### Calculated surface energy, mean nearest-neighbour distance and minimum direct gap for films with (100) faces

We calculated the surface energy, mean nearest-neighbour distance and minimum direct gap of 7 films with (100) faces with PBE+D3. The runs were done in CP2K. The table below collects the results.

| crystal | crystal structure | film | surface energy (J/m²) | mean nearest-neighbour distance (Å) | minimum direct gap (eV) |
|---|---|---|---|---|---|
| Bi2SO2(100) | I4/mmm | 7.6 Å | 0.72 | 2.331 | 1.676 |
| BAsO4(100) | I-4 | 9.0 Å | 1.46 | 1.522 | 2.938 |
| Al2O3(100) | C2/m | 17.4 Å | 0.93 | 1.794 | 4.595 |
| LaCuSeO(100) | P4/nmm | 6.1 Å | 1.03 | 2.349 | 1.017 |
| Si2Ge3C(100) | Imm2 | 3.6 Å | 0.89 | 2.121 | 0.246 |
| SnO2(100) | rutile | 7.2 Å | 1.33 | 2.063 | 1.341 |
| AlNO4(100) | I-4 | 6.9 Å | -0.45 | 1.410 | 2.350 |

The mean nearest-neighbour distance reaches its maximum of 2.349 Å for LaCuSeO(100). Its minimum, 1.410 Å, belongs to AlNO4(100). Crystals with a larger mean nearest-neighbour distance tend to have a smaller minimum direct gap. The trend is not strict. The trend does not hold for Al2O3(100) and AlNO4(100). Al2O3(100) has a mean nearest-neighbour distance of 1.794 Å, which is larger than the 1.410 Å of AlNO4(100). Its minimum direct gap of 4.595 eV is still larger than the 2.350 eV of AlNO4(100).